Results for gallium-doped crystals: substitution energy and density of states near the Fermi level

Each of the 10 gallium-doped crystals in the table was calculated with r2SCAN in the unnamed plane-wave code, and the rows give the resulting substitution energy and density of states near the Fermi level.

```
crystal,crystal structure,defect,substitution energy (eV),DOS within 0.4 eV of the Fermi level (states/eV per atom)
Ti3In,P6_3/mmc,"Ga-doped, cell of 24 atoms",-0.54,1.10
Co,hcp,"Ga-doped, cell of 36 atoms",-0.15,0.85
InRh,CsCl type,"Ga-doped, cell of 32 atoms",-0.12,0.48
Ti2Ta2Si3Ge,Pm,"Ga-doped, cell of 32 atoms",-0.09,0.52
La2MgZn3Al4,P-4m2,"Ga-doped, cell of 30 atoms",-0.08,0.31
Ge11Sn5,Pmm2,"Ga-doped, cell of 32 atoms",-0.06,0.11
InNi3Sn2,P6/mmm,"Ga-doped, cell of 36 atoms",0.03,0.41
ScAgGe,P-62m,"Ga-doped, cell of 54 atoms",0.07,0.22
In2Pt,antifluorite,"Ga-doped, cell of 24 atoms",0.19,0.40
YB4,P4/mbm,"Ga-doped, cell of 40 atoms",4.81,0.12
```

Crystals with a higher density of states near the Fermi level tend to have a lower substitution energy. The density of states near the Fermi level of Ga-doped In2Pt is higher than that of Ga-doped Ge11Sn5, 0.40 states/eV per atom compared with 0.11 states/eV per atom, and still its substitution energy is higher: 0.19 eV for Ga-doped In2Pt, -0.06 eV for Ga-doped Ge11Sn5.

Likewise, the density of states near the Fermi level of Ga-doped InNi3Sn2 is higher than that of Ga-doped La2MgZn3Al4, with 0.41 states/eV per atom against 0.31 states/eV per atom, while the substitution energy of Ga-doped InNi3Sn2 is higher, at 0.03 eV against -0.08 eV. No crystal here exceeds Ga-doped YB4 in substitution energy, which reaches 4.81 eV, and none falls below Ga-doped Ti3In, which comes to -0.54 eV.